We calculated ionisation energy, electron affinity and minimum direct gap for 11 films that contain aluminium. The method was HSE06@PBE, and the program was GPAW. Structure relaxation was done separately, with PBEsol.

| crystal | crystal structure | film | ionisation energy (eV) | electron affinity (eV) | minimum direct gap (eV) |
|---|---|---|---|---|---|
| AlBN2(010) | Cm | 8.2 Å | 5.6 | 2.4 | 3.31 |
| La2AlGaO6(100) | I4/m | 10.8 Å | 7.3 | 2.4 | 5.04 |
| Al2GaN3(11-20) | P3m1 | 7.8 Å | 6.5 | 3.2 | 3.34 |
| AlInAsP(11-20) | P3m1 | 4.1 Å | 6.0 | 3.4 | 2.70 |
| Al5As3P2(100) | Imm2 | 4.0 Å | 6.2 | 3.5 | 2.80 |
| Al2GaInN4(11-20) | P3m1 | 6.5 Å | 6.3 | 3.8 | 2.51 |
| Al3In2P5(100) | Imm2 | 8.0 Å | 6.0 | 3.9 | 2.12 |
| Al3Ga2InAs6(010) | Cm | 18.3 Å | 5.5 | 4.0 | 1.75 |
| AlInO3(10-10) | P6_3/mmc | 5.6 Å | 7.3 | 4.1 | 3.18 |
| AlGaO3(11-20) | R3m | 10.8 Å | 8.1 | 4.1 | 4.08 |
| AlP(110) | zinc blende | 11.6 Å | 6.2 | 4.3 | 2.44 |

Sorting by the minimum direct gap roughly sorts the crystals by the ionisation energy as well, in the same direction. The tendency does not hold for AlBN2(010) and Al2GaInN4(11-20). AlBN2(010) has a larger minimum direct gap (3.31 eV vs. 2.51 eV). Its ionisation energy is nonetheless lower (5.6 eV vs. 6.3 eV). The mean minimum direct gap is 4.10 eV among the 3 crystals that contain oxygen. It is 2.62 eV among the others. Of all entries, La2AlGaO6(100) has the largest minimum direct gap (5.04 eV). Al3Ga2InAs6(010) has the smallest (1.75 eV).